**Maximum atomic spin moment and gap between filled and empty levels of nitrogen vacancies, calculated values**

I computed the maximum atomic spin moment and gap between filled and empty levels for 6 nitrogen vacancies with LDA, using CP2K, and collect the results in the following table. Before these calculations, I relaxed the crystal structures with PBEsol.

```
crystal     crystal structure                                                                                 defect  max. spin moment of an atom (μB)  gap between filled and empty levels (eV)
ZrSi3Ge2N8                 Pm                                              N vacancy (site 1 of 8), cell of 41 atoms                              0.43                                     0.153
Si5GeN8                   I-4                                    N vacancy (next to 1 Ge and 2 Si), cell of 27 atoms                              0.38                                     0.087
AlB3N4                   Amm2                                              N vacancy (next to 4 B), cell of 47 atoms                              0.43                                     0.025
Ge3N4                   I-43d                                                            N vacancy, cell of 27 atoms                              0.19                                     0.000
Si3N4                  P6_3/m                                              N vacancy (site 1 of 2), cell of 27 atoms                              0.26                                     0.000
ZnSiN2                   P3m1  N vacancy (next to 1 Si), −0.75% biaxial strain in the (0001) plane, cell of 35 atoms                              0.27                                     0.000
```

The mean gap between filled and empty levels is 0.080 eV among the 3 crystals that contain germanium and 0.008 eV among the others. In most cases, the crystal with the larger maximum atomic spin moment also has the larger gap between filled and empty levels. The tendency does not hold for the N vacancy in AlB3N4 and the N vacancy in Si5GeN8: although the maximum atomic spin moment of the N vacancy in AlB3N4 (0.43 μB) is larger than that of the N vacancy in Si5GeN8 (0.38 μB), the gap between filled and empty levels of the N vacancy in AlB3N4 (0.025 eV) is smaller than that of the N vacancy in Si5GeN8 (0.087 eV).